## Net spin moment per atom and work function of films with (010) faces from calculation

The table below lists the net spin moment per atom and work function of 6 films with (010) faces, calculated at the LDA level with SIESTA 5.4.2.

| crystal | crystal structure | film | net moment per atom (μB) | work function (eV) |
|---|---|---|---|---|
| TiVO4(010) | Cmmm | 12.9 Å | 0.165 | 5.4 |
| Li2CuO2(010) | Immm | 3.6 Å | 0.192 | 3.2 |
| Fe2Co3W(010) | – | 12 Å, W at the surface | 1.310 | 4.9 |
| FeNiPd(010) | Imm2 | 7.0 Å | 1.312 | 4.6 |
| Fe2Co3Mo(010) | – | 12 Å, Mo at the surface | 1.347 | 4.6 |
| FeCo(010) | – | 12 Å, Fe at the surface | 2.133 | 4.9 |

The net spin moment per atom is largest for FeCo(010) (2.133 μB) and smallest for TiVO4(010) (0.165 μB). In this set of crystals, knowing the net spin moment per atom gives little indication of the work function. Averaged over the 3 crystals that contain cobalt, the net spin moment per atom is 1.597 μB, compared with 0.556 μB for the others.